**Volume per atom and density for a set of crystals of two elements**

For 12 crystals of two elements we calculated the volume per atom and density with PBEsol+D3, using VASP 6.6.1, and collected the results in the table below. No calculation went into the mean atomic mass. It is derived from the formula of each crystal.

```
crystal     structure  mean atomic mass (u)  volume per atom (Å³)  density (g/cm³)
PdPt             R-3m                   151                 14.31             17.5
MoTe2        P6_3/mmc                   117                 23.54              8.3
InAs      zinc blende                    95                 27.69              5.7
ZnSe      zinc blende                    72                 21.73              5.5
Mg3Sb2          P-3m1                    63                 25.22              4.2
CaNi2     cubic Laves                    52                 14.13              6.2
GaP       zinc blende                    50                 19.76              4.2
ZnS       zinc blende                    49                 18.75              4.3
Ni2Si        P6_3/mmc                    48                 10.33              7.8
TiSi2            Fddd                    35                 13.41              4.3
Sc2C     antifluorite                    34                 14.28              4.0
TiC           WC type                    30                 10.38              4.8
```

InAs has the largest volume per atom in the table, at 27.69 Å³. The smallest volume per atom belongs to Ni2Si, at 10.33 Å³. Across the table, a higher mean atomic mass tends to go with a larger volume per atom. PdPt and Mg3Sb2 are an example where the tendency fails: the mean atomic mass of PdPt is higher (151 u against 63 u), and still its volume per atom, 14.31 Å³, is smaller than the 25.22 Å³ found for Mg3Sb2.